Calculated maximum shift of a host atom, defect formation energy and outward shift of the neighbours for scandium vacancies

Below you'll find 11 scandium vacancies with their maximum shift of a host atom, defect formation energy and outward shift of the neighbours. These are calculated values. The method was PBE, run in the unnamed code.

| crystal | crystal structure | defect | max. shift of a host atom (Å) | defect formation energy (eV) | mean outward shift of neighbours (Å) |
|---|---|---|---|---|---|
| ScGaO3 | Cm | Sc vacancy (6-fold site), cell of 29 atoms | 0.45 | 11.9 | 0.231 |
| Y2Sc3InN6 | Pm | Sc vacancy (site 3 of 3), cell of 35 atoms | 0.40 | 8.9 | 0.274 |
| Sc3GaO6 | R-3 | Sc vacancy (site 1 of 2), cell of 39 atoms | 0.31 | 13.5 | 0.129 |
| Sc2O3 | C2/m | Sc vacancy (site 3 of 3), cell of 44 atoms | 0.30 | 12.4 | 0.177 |
| Y2Sc3N5 | I4/mmm | Sc vacancy (site 2 of 2), cell of 49 atoms | 0.29 | 8.4 | 0.219 |
| LaSc3N4 | Cmmm | Sc vacancy (site 2 of 2), cell of 31 atoms | 0.21 | 9.2 | 0.175 |
| Sc5PN4 | R-3m | Sc vacancy (site 2 of 3), cell of 29 atoms | 0.19 | 5.9 | 0.164 |
| Sc2GaN3 | P3m1 | Sc vacancy (site 3 of 4), cell of 35 atoms | 0.19 | 9.8 | 0.097 |
| ScInN2 | P4/mmm | Sc vacancy, cell of 31 atoms | 0.17 | 8.5 | 0.155 |
| Sc3InN4 | C2/m | Sc vacancy (site 2 of 4), cell of 31 atoms | 0.17 | 8.9 | 0.150 |
| Sc2AlInN4 | Cm | Sc vacancy (site 2 of 2), cell of 31 atoms | 0.16 | 8.8 | 0.127 |

Crystals with a larger maximum shift of a host atom mostly have a larger outward shift of the neighbours as well. It is a tendency, not a strict rule. Against this, the Sc vacancy in Sc3GaO6 has a larger maximum shift of a host atom than the Sc vacancy in LaSc3N4 (0.31 Å against 0.21 Å). Its outward shift of the neighbours, 0.129 Å, is smaller than that of the Sc vacancy in LaSc3N4, 0.175 Å. 3 crystals in the table contain oxygen. Their mean maximum shift of a host atom is 0.35 Å, against 0.22 Å for the others. The maximum shift of a host atom of the Sc vacancy in ScGaO3 is the largest here, 0.45 Å. The maximum shift of a host atom of the Sc vacancy in Sc2AlInN4 is the smallest, 0.16 Å. Each defect is neutral. Its energy is for atoms exchanged with the pure elements.